Band gap and effective electron mass of crystals that contain sodium

The band gap and effective electron mass listed here for 7 crystals that contain sodium are calculated values (PW91, SIESTA 5.4.2). Before the property calculations, each structure was relaxed with PBE. The mean atomic mass follows directly from each formula and is not an output of the calculations.

| crystal | structure | band gap (eV) | mean atomic mass (u) | electron mass (mₑ) |
|---|---|---|---|---|
| NaMnO2 | C2/m | 1.7 | 27 | 1.709 |
| NaCrO2 | C2/m | 1.8 | 27 | 1.517 |
| NaLiC2 | C2 | 3.5 | 13 | 0.949 |
| NaLaZrTiO6 | P2/m | 1.9 | 40 | 0.717 |
| NaAuO2 | C2/m | 1.1 | 63 | 0.684 |
| NaScSn2O6 | I-42m | 1.3 | 40 | 0.307 |
| KNaLa2Sn4O12 | Pmm2 | 1.0 | 50 | 0.177 |

The band gap ranges from 1.0 eV for KNaLa2Sn4O12 to 3.5 eV for NaLiC2. In this table, a higher mean atomic mass usually comes with a smaller band gap. An exception: NaLaZrTiO6 has a higher mean atomic mass than NaMnO2 (40 u against 27 u), yet its band gap is larger (1.9 eV against 1.7 eV).